### Crystals that contain oxygen: band gaps

Table entries give the band gaps for 11 crystals that contain oxygen. These values come from mBJ calculations carried out in VASP. The geometries used here come from an earlier relaxation with LDA. The mean atomic mass is not a calculated result. It follows directly from the chemical formula.

| crystal | mean atomic mass (u) | band gap (eV) |
|---|---|---|
| ZrO2 (P2_1/c) | 41.1 | 4.76 |
| HfSiO4 (Cmmm) | 45.1 | 3.64 |
| SrTiO3 (I4/mcm) | 36.7 | 3.07 |
| ScAgO2 (R-3m) | 46.2 | 2.97 |
| ScBiO3 (P3m1) | 60.4 | 2.73 |
| HfTiPb2O6 (P4mm) | 73.7 | 2.33 |
| MgZn2CdO4 (P3m1) | 41.4 | 2.25 |
| MgZn2CdO4 (P4/mmm) | 41.4 | 2.25 |
| TaAlPb2O6 (P4/mmm) | 71.8 | 2.24 |
| AgNO3 (R-3c) | 34.0 | 2.22 |
| VInPb2O6 (P4/mmm) | 67.6 | 0.00 |

The band gap ranges from 0.00 eV for VInPb2O6 to 4.76 eV for ZrO2. The mean atomic mass and the band gap appear to vary independently of each other within this set.

Whether each of these crystals can actually be made is not shown by such calculations. Some are known only on paper.